The table below lists the minimum optical phonon frequency, mean nearest-neighbour distance and maximum zone-centre phonon frequency without LO shift of 13 crystals that contain nitrogen, calculated with PET-OMAD-S in UPET 0.3.1.

```
crystal     structure  min. optical phonon at Γ (cm⁻¹)  mean nearest-neighbour distance (Å)  max. phonon at Γ, no LO shift (cm⁻¹)
CaN2           I4/mmm                           283.58                                1.607                               1562.58
Sc3B2N5        I4/mmm                          -671.80                                1.797                                909.88
Si2GeSn3N8         C2                            79.77                                1.811                                902.95
HfTi2C2N        P-3m1                           160.21                                2.168                                685.16
Sc2CuSnN4       P-6m2                          -163.19                                2.059                                669.07
TaMoN2           Pmma                           142.13                                2.169                                650.67
WMoN2            Pnnm                          -150.89                                2.166                                634.63
ZrTi6N7          C2/m                           176.38                                2.087                                617.02
TaVN             P3m1                           135.54                                2.054                                602.59
NbRuCN          P-6m2                          -120.43                                2.029                                593.87
Zr4HfCN4         Imm2                           112.14                                2.260                                592.87
Sr6SeCN2       P4/mmm                          -159.47                                2.675                                487.86
Ba3BiN          Pm-3m                          -110.62                                2.968                                105.87
```

Of all entries, CaN2 shows the highest minimum optical phonon frequency and Sc3B2N5 the lowest, with values of 283.58 cm⁻¹ and -671.80 cm⁻¹. Here the minimum optical phonon frequency varies without clear regard to the maximum zone-centre phonon frequency without LO shift. Following common practice, the table gives imaginary phonon frequencies as negative numbers, and their presence means the structure is not stable in this form.